Calculated values of exciton binding energy, refractive index at 589 nm and energy of the first bright exciton for a set of crystals that contain oxygen

We ran HSE06+BSE calculations in VASP for 6 crystals that contain oxygen, and the table shows the resulting exciton binding energy, refractive index at 589 nm and energy of the first bright exciton. The geometries going into these calculations come from a prior relaxation with r2SCAN. The mean atomic mass column needs no calculation of its own, since the formula fixes it.

| crystal | binding energy of the lowest direct exciton (eV) | refractive index at 589 nm | mean atomic mass (u) | first bright exciton (eV) |
|---|---|---|---|---|
| BaHfP2O8 (P-3m1) | 1.2 | 1.75 | 42.1 | 5.47 |
| Y2TaNbO8 (P2) | 1.1 | 2.21 | 48.3 | 4.87 |
| Sc2TaNbO8 (P2) | 0.7 | 2.32 | 41.0 | 4.78 |
| TaNbIn2O8 (P2) | 0.6 | 2.29 | 52.6 | 4.57 |
| TaNbAl2O8 (P2) | 0.9 | 2.24 | 38.0 | 4.50 |
| BaHfSb2O8 (P-3m1) | 1.3 | 1.95 | 57.3 | 3.01 |

Looking at exciton binding energy and refractive index at 589 nm side by side, most crystals with a larger exciton binding energy show a lower refractive index at 589 nm. One exception is Sc2TaNbO8. Its exciton binding energy is larger than that of TaNbIn2O8 (0.7 eV against 0.6 eV), yet its refractive index at 589 nm is higher (2.32 against 2.29). At the upper end of the refractive index at 589 nm range is Sc2TaNbO8, with 2.32. At the lower end is BaHfP2O8, with 1.75.